Table of band gaps, crystals of three elements

The table lists 13 crystals of three elements with their band gaps, calculated with HSE06@PBE in GPAW. Relaxation of the structures had been done with PBEsol in advance. The mean atomic mass requires no calculation beyond the formula.

```
crystal	mean atomic mass (u)	band gap (eV)
AlNO4 (P3_221)	17	7.8
Si2CO6 (C2)	18	8.2
Si2GeN4 (Imma)	26	3.2
YH2F (P4/mmm)	27	3.8
Mg3TeO6 (R-3)	30	4.9
AlInF6 (R-3)	32	7.6
Cd3Te3O10 (P2_1)	55	3.4
Ba3CdF8 (Pm)	56	6.9
LiZnSb (half-Heusler)	65	1.4
Cs4ClF3 (Pm-3m)	78	6.7
Tl2TeO3 (C2/m)	97	3.1
AlIn2Sb3 (Cm)	104	0.9
Ba2ZnSb2 (Ibam)	117	0.8
```

As a rule, the mean atomic mass falls as the band gap rises in this table. An exception is Ba3CdF8: its band gap is larger than that of Si2GeN4 (6.9 eV against 3.2 eV), yet its mean atomic mass is higher (56 u against 26 u). Of all entries, the band gap is largest for Si2CO6, at 8.2 eV, and smallest for Ba2ZnSb2, at 0.8 eV.